# Net spin moment per atom, degree of spin polarisation near the Fermi level and mean nearest-neighbour distance of crystals that contain titanium

The following table gives calculated net spin moment per atom, degree of spin polarisation near the Fermi level and mean nearest-neighbour distance for 7 crystals that contain titanium. The calculations used PBE and were carried out with SIESTA.

```
crystal     structure  net moment per atom (μB)  degree of spin polarisation (%)  mean nearest-neighbour distance (Å)
TiMo           P4/mmm                     0.077                                3                                 2.66
TiCu        CsCl type                     0.450                                5                                 2.66
TiVO4            Cmmm                     0.167                              100                                 1.94
HfTiNbVN4        P2/m                     0.121                               10                                 2.18
MgTi           P4/mmm                     0.509                                6                                 2.92
TiAl2Co       Heusler                     0.360                               71                                 2.63
TiAg3      Cu3Au type                     0.545                               58                                 2.95
```

TiAg3 shows the largest mean nearest-neighbour distance in the set, 2.95 Å, while TiVO4 shows the smallest, 1.94 Å. Crystals with a larger mean nearest-neighbour distance tend to have a larger net spin moment per atom as well, although the relation is not strict.

TiMo and TiVO4 run against the tendency: with a mean nearest-neighbour distance of 2.66 Å against 1.94 Å, TiMo has the larger mean nearest-neighbour distance, whereas its net spin moment per atom, 0.077 μB against 0.167 μB, is smaller. TiMo and TiAl2Co have nearly the same mean nearest-neighbour distance (2.66 Å and 2.63 Å) but clearly different values of the net spin moment per atom (0.077 μB and 0.360 μB).